Calculations with PBEsol+U in SIESTA gave change in volume per atom and gap between filled and empty levels for 9 point defects in crystals that contain oxygen, as tabulated below.

```
crystal    crystal structure                                                               defect  change in volume (%)  gap between filled and empty levels (eV)
Li2Ti6O13               C2/m                                                              3.85% N                  0.48                                     0.397
ZnSnO3                   R-3                                           Ta-doped, cell of 40 atoms                  0.44                                     0.000
ZrHf2TiO8               Pmm2                                                              6.25% N                  0.80                                     0.144
CdTiO3                   R-3                                                              8.33% N                  0.81                                     0.329
CsCuO2                  Cmcm                                                             12.5% Zn                  0.39                                     0.411
InCuO2              P6_3/mmc                                           Co-doped, cell of 32 atoms                 −4.15                                     0.524
TiO2                I4_1/amd  In-doped, +2.4% biaxial strain in the (001) plane, cell of 24 atoms                  3.69                                     0.000
Li4H3BrO3             P2_1/m                                                             6.25% Co                 −0.38                                     0.812
Zr2N2O                  Immm                         10% V, +3% biaxial strain in the (100) plane                 −1.97                                     1.353
```

In-doped TiO2 has the largest change in volume per atom, 3.69 %, and Co-doped InCuO2 the smallest, −4.15 %. The table shows a tendency for change in volume per atom to be smaller where gap between filled and empty levels is larger. Compare CdTiO3 with 8.33% N and Ta-doped ZnSnO3: CdTiO3 with 8.33% N has the larger gap between filled and empty levels (0.329 eV, 0.000 eV), yet its change in volume per atom of 0.81 % is larger than that of Ta-doped ZnSnO3, 0.44 %.